Computed density and mean nearest-neighbour distance of crystals that contain sulfur

For 8 crystals that contain sulfur, the table reports density and mean nearest-neighbour distance. All entries come from SevenNet-0 calculations run in SevenNet 0.13.0.

| crystal | density (g/cm³) | mean nearest-neighbour distance (Å) |
|---|---|---|
| Sn3PbS4 (Pm-3m) | 5.635 | 2.94 |
| NaBiS2 (R-3m) | 5.029 | 2.88 |
| Zn3HgS4 (Cm) | 4.990 | 2.39 |
| Ti2SO (Imm2) | 4.652 | 2.19 |
| Cu3S4 (Fd-3m) | 4.563 | 2.26 |
| GaInTeS2 (Imm2) | 4.090 | 2.43 |
| Cs2Al2SO3 (R-3m) | 3.954 | 2.26 |
| Mg3ZnSO3 (Amm2) | 3.949 | 2.17 |

Sn3PbS4 has the largest mean nearest-neighbour distance in the table, at 2.94 Å, and Mg3ZnSO3 the smallest, at 2.17 Å. Sorting by density shows a tendency: the higher the density, the larger the mean nearest-neighbour distance, with some departures. Consider Ti2SO and GaInTeS2. Although the density of Ti2SO is higher (4.652 g/cm³ against 4.090 g/cm³), its mean nearest-neighbour distance is smaller: 2.19 Å against 2.43 Å.

Not all of these crystals need be makeable, and calculations of this kind do not decide that. Some exist only on paper.